Calculated values of maximum atomic spin moments for crystals that contain nickel

We calculated the maximum atomic spin moments of 17 crystals that contain nickel with PBE as implemented in SIESTA, and the values are collected in the table. These calculations were performed on structures previously relaxed with PBEsol. Unlike the other columns, the mean atomic mass was derived from the chemical formula rather than from the calculations.

```
crystal         structure  mean atomic mass (u)  max. spin moment of an atom (μB)
Fe2Ni           CdI2 type                    57                             2.479
FeNiO2               C2/m                    37                             3.402
FeNi6Pt              Cmcm                    75                             2.854
MnFeNi9Pt            P4mm                    70                             3.124
Ni3Cu               P-6m2                    60                             0.670
CoNi2Cu             P-6m2                    60                             1.682
Mg3Mn2Ni           P4/mmm                    40                             3.367
FeCo3Ni3Pd          P-4m2                    64                             2.661
Fe3CoNi4               Pm                    58                             2.606
CoNi2Cu2              R3m                    61                             1.613
MnCoNi6            P4/mmm                    58                             3.179
Mn2FeCoNi10Pd2     I4/mmm                    64                             3.626
Fe2Ni5               C2/m                    58                             2.712
Ni2CuO3              C2/m                    38                             1.296
AlCoNiPt             Pmmm                    85                             1.336
MnCrNi2As2           Pmm2                    62                             2.591
Fe2CoNi              P4mm                    57                             2.723
```

A comparison of the mean atomic mass with the maximum atomic spin moment revealed no systematic connection for these crystals. The 4 crystals that contain copper had a mean maximum atomic spin moment of 1.315 μB, compared with 2.820 μB for the remainder.